### Table of maximum zone-centre phonon frequency without LO shift, basal-plane Drude plasma energy, elastic constant C12 and Grüneisen parameter for crystals of space group P4/nmm

This table holds maximum zone-centre phonon frequency without LO shift, basal-plane Drude plasma energy, elastic constant C12 and Grüneisen parameter for 9 crystals of space group P4/nmm. The values come from PBEsol calculations in VASP.

```
crystal  max. phonon at Γ, no LO shift (cm⁻¹)  basal-plane Drude plasma energy (eV)  C12 (GPa)  Grüneisen parameter at 300 K
NaAlSi                                 399.58                                 2.413       50.3                         1.319
TiCu                                   310.29                                 4.637      118.3                         1.562
TaSiGe                                 444.67                                 5.902      119.9                         1.606
TaMo                                   263.67                                 7.768      166.7                         1.657
WMo                                    230.25                                 7.603      196.7                         1.685
ZrAg                                   212.88                                 4.702      101.0                         1.690
TiAu                                   289.95                                 4.412      140.5                         1.926
CuW                                    224.81                                 5.119      225.3                         1.960
TaRuN                                  579.76                                 6.307      281.6                         2.153
```

The largest Grüneisen parameter belongs to TaRuN, the smallest to NaAlSi. The Grüneisen parameter tends to be larger where the elastic constant C12 is higher. TaSiGe runs against this: its elastic constant C12 is higher than that of ZrAg (119.9 GPa against 101.0 GPa), but its Grüneisen parameter is smaller (1.606 against 1.690).